**Calculated mean nearest-neighbour distance, density of states near the Fermi level and formation energy: crystals that contain silicon**

The table lists mean nearest-neighbour distance, density of states near the Fermi level and formation energy for 9 crystals that contain silicon. All values were calculated with r2SCAN+SOC in the unnamed plane-wave code.

| crystal | structure | mean nearest-neighbour distance (Å) | DOS within 0.2 eV of the Fermi level (states/eV per atom) | formation energy (eV/atom) |
|---|---|---|---|---|
| TiTaSi4 | F222 | 2.534 | 0.2 | −0.491 |
| TiNbSi4 | F222 | 2.540 | 0.2 | −0.532 |
| TiMoSi4 | F222 | 2.503 | 0.3 | −0.473 |
| VSiC2 | R3m | 1.905 | 0.5 | −0.039 |
| SiSnP2 | I-42d | 2.402 | 0.1 | 0.060 |
| TiWSi4 | F222 | 2.500 | 0.3 | −0.381 |
| MoSiC2 | R3m | 1.929 | 0.4 | 0.219 |
| CuSiP2 | I-42d | 2.256 | 0.5 | −0.175 |
| WSiC2 | R3m | 1.929 | 0.4 | 0.251 |

The mean nearest-neighbour distance and the formation energy tend to move in opposite directions in this table. The tendency fails for MoSiC2 and VSiC2. The mean nearest-neighbour distance is 1.929 Å for MoSiC2 and 1.905 Å for VSiC2. The formation energy is 0.219 eV/atom for MoSiC2 and −0.039 eV/atom for VSiC2, so that of MoSiC2 is higher. Of the crystals in the table, TiNbSi4 has the largest mean nearest-neighbour distance, at 2.540 Å. The smallest mean nearest-neighbour distance belongs to VSiC2, at 1.905 Å.